Table of maximum shift of a host atom and outward shift of the neighbours for point defects in crystals that contain boron

Calculations with PBEsol in GPAW 26.7.0 were carried out for 12 point defects in crystals that contain boron, and the resulting maximum shift of a host atom and outward shift of the neighbours are collected below.

| crystal | crystal structure | defect | max. shift of a host atom (Å) | mean outward shift of neighbours (Å) |
|---|---|---|---|---|
| Ga3BAs4 | P3m1 | B vacancy, cell of 31 atoms | 0.61 | 0.025 |
| RbMgBO3 | P6_3/mmc | Mg vacancy, cell of 35 atoms | 0.56 | 0.501 |
| MnB2 | P6/mmm | Mn vacancy, cell of 23 atoms | 0.05 | -0.038 |
| B3SbAs2 | P3m1 | Sb-on-As antisite (site 1 of 2), cell of 24 atoms | 0.14 | 0.107 |
| MgAlB4 | Immm | Mg vacancy, cell of 23 atoms | 0.07 | -0.024 |
| B6SeC3S2 | – | S-on-B antisite (3-fold site), sheet, cell of 36 atoms | 0.11 | 0.105 |
| MgHfB4 | Pmmm | Mg-on-Hf antisite, cell of 24 atoms | 0.04 | 0.023 |
| InB2AsP2 | I-4m2 | P vacancy, cell of 29 atoms | 0.47 | 0.280 |
| B4C | R-3m | B vacancy (next to 6 B), cell of 29 atoms | 0.16 | 0.040 |
| B6P | R-3m | B vacancy (next to 5 B and 1 P), cell of 27 atoms | 0.10 | 0.018 |
| Al3BAs4 | R3m | As-on-B antisite, cell of 32 atoms | 0.36 | 0.288 |
| CeB6 | Pm-3m | Ce vacancy, cell of 27 atoms | 0.01 | -0.006 |

Values of the outward shift of the neighbours range from -0.038 Å for the Mn vacancy in MnB2 to 0.501 Å for the Mg vacancy in RbMgBO3. A general tendency is seen: as the maximum shift of a host atom becomes larger, the outward shift of the neighbours mostly becomes larger too. The tendency does not hold for the B vacancy in Ga3BAs4 compared with the Sb-on-As antisite in B3SbAs2. With maximum shift of a host atom values of 0.61 Å and 0.14 Å, their outward shifts of the neighbours are 0.025 Å and 0.107 Å, so the outward shift of the neighbours of the B vacancy in Ga3BAs4 is smaller.